Minimum direct gaps of crystals that contain scandium

We calculated minimum direct gaps for 6 crystals that contain scandium with vdW-DF-cx, using SIESTA. The table gives the results. Before the calculations, each structure was relaxed with PBE+D3(BJ). The mean atomic mass is not a calculated result but follows from the formula.

```
crystal	structure	mean atomic mass (u)	minimum direct gap (eV)
Sc2Te3	R-3m	94.5	0.985
ScSbTeSe2	R3m	90.5	1.210
ScSbI6	R3	116.0	2.128
LiScS2	P3m1	29.0	1.365
ScB7P8	P-6m2	23.0	0.199
ScBN2	R3	20.9	0.593
```

The minimum direct gap and the mean atomic mass largely follow each other: a larger minimum direct gap usually comes with a higher mean atomic mass. LiScS2 departs from this. Its minimum direct gap is larger than that of Sc2Te3 (1.365 eV against 0.985 eV), yet its mean atomic mass is lower (29.0 u against 94.5 u). ScSbI6 has the largest minimum direct gap in the table, 2.128 eV. The smallest minimum direct gap, 0.199 eV, belongs to ScB7P8.